## Screening crystals that contain cobalt by maximum atomic spin moments

The table below lists the maximum atomic spin moments of 7 crystals that contain cobalt, calculated with vdW-DF2 in SIESTA. Before these calculations, all structures were relaxed with a different method, r2SCAN. The mean atomic mass column needs no calculation, since it is fixed by the formula of each crystal.

| crystal | max. spin moment of an atom (μB) | mean atomic mass (u) |
|---|---|---|
| CoPt3 (Cu3Au type) | 1.9 | 161.04 |
| CoNiPt2 (P4/mmm) | 1.9 | 126.95 |
| FeCo2Pb (Heusler) | 3.0 | 95.23 |
| InFeCo2 (Heusler) | 2.8 | 72.13 |
| GaFeCo2 (Heusler) | 2.8 | 60.86 |
| ZnFeCo2 (Heusler) | 2.7 | 59.77 |
| CoNi3 (Cu3Au type) | 1.6 | 58.75 |

We see no consistent pattern linking maximum atomic spin moment to mean atomic mass among these crystals.